Calculated mean nearest-neighbour distance and minimum direct gap of films with (001) faces

Here we have 20 films with (001) faces. For each one, the mean nearest-neighbour distance and minimum direct gap were calculated with PBE in the unnamed plane-wave code.

```
crystal	crystal structure	film	mean nearest-neighbour distance (Å)	minimum direct gap (eV)
CO2(001)	P4_12_12	7.1 Å	1.324	5.6
RbF(001)	rock salt	23.0 Å	2.846	4.9
RbCl(001)	rock salt	16.7 Å	3.324	4.7
HfO2(001)	rutile	19.4 Å	2.030	3.7
MgO(001)	rock salt	17.0 Å	2.121	3.6
SnF2(001)	P4_12_12	6.4 Å	2.169	3.1
SrMgO2(001)	Pnma	5.7 Å	2.026	3.0
MoPbO4(001)	I4_1/a	12.3 Å	1.907	2.9
Al2O3(001)	C2/m	22.0 Å	1.789	2.9
MgSiO3(001)	C2/m	11.1 Å	1.703	2.6
RbBiO2(001)	C2/c	5.0 Å	2.243	2.4
GeO2(001)	C2/m	12.8 Å	1.820	1.7
MgGeO3(001)	C2/m	11.5 Å	1.809	1.4
HfSe2(001)	P2_1/c	6.6 Å	2.547	1.4
Mg3Zn2O5(001)	Immm	22.7 Å	2.104	1.3
KSbSe2(001)	P2/c	12.5 Å	2.756	1.2
Si2GeO6(001)	–	8 Å, Ge at the surface	1.772	1.1
PbS(001)	rock salt	9.0 Å	2.900	1.0
YSc2N3(001)	Cmcm	7.0 Å	2.216	0.5
PdTe2(001)	Pa-3	6.8 Å	2.717	0.4
```

Put the mean nearest-neighbour distance next to the minimum direct gap. No clear pattern shows up in this set.